Calculated band gap, effective hole mass and mean nearest-neighbour distance of crystals that contain oxygen

The table lists the calculated band gap, effective hole mass and mean nearest-neighbour distance of 9 crystals that contain oxygen, obtained at the r2SCAN level with VASP 6.6.1. Unlike the other columns, the mean atomic mass required no calculation beyond the formula.

\begin{tabular}{lrrrrr}
\hline
crystal & structure & band gap (eV) & hole mass (mₑ) & mean nearest-neighbour distance (Å) & mean atomic mass (u) \\
\hline
CO2 & P4\_12\_12 & 7.36 & 1.402 & 1.373 & 14.67 \\
Si2CO6 & C2 & 7.12 & 2.784 & 1.483 & 18.24 \\
Zr3TiO8 & P4/mmm & 1.80 & 0.639 & 2.168 & 37.46 \\
LuInSi2O7 & C2 & 4.20 & 3.011 & 1.727 & 41.63 \\
Y7InO12 & Pm & 3.51 & 1.275 & 2.230 & 46.46 \\
ZrHfSn2O6 & P4mm & 1.64 & 0.543 & 2.090 & 60.31 \\
CeSO & half-Heusler & 1.29 & 1.241 & 2.632 & 62.73 \\
PtSnO4 & P2/m & 0.37 & 1.626 & 2.015 & 62.96 \\
Lu3NbO7 & Cmmm & 2.95 & 1.536 & 2.073 & 66.35 \\
\hline
\end{tabular}

Broadly, the crystals with the larger mean nearest-neighbour distances were those with the smaller effective hole masses. Not every pair followed this tendency. LuInSi2O7 had the larger mean nearest-neighbour distance (1.727 Å against 1.373 Å for CO2), yet its effective hole mass was larger: 3.011 mₑ against 1.402 mₑ. Y7InO12 and ZrHfSn2O6 likewise went against the trend. With 2.230 Å, Y7InO12 had a larger mean nearest-neighbour distance than ZrHfSn2O6 with 2.090 Å, while the effective hole mass of Y7InO12, 1.275 mₑ, was larger than that of ZrHfSn2O6, 0.543 mₑ.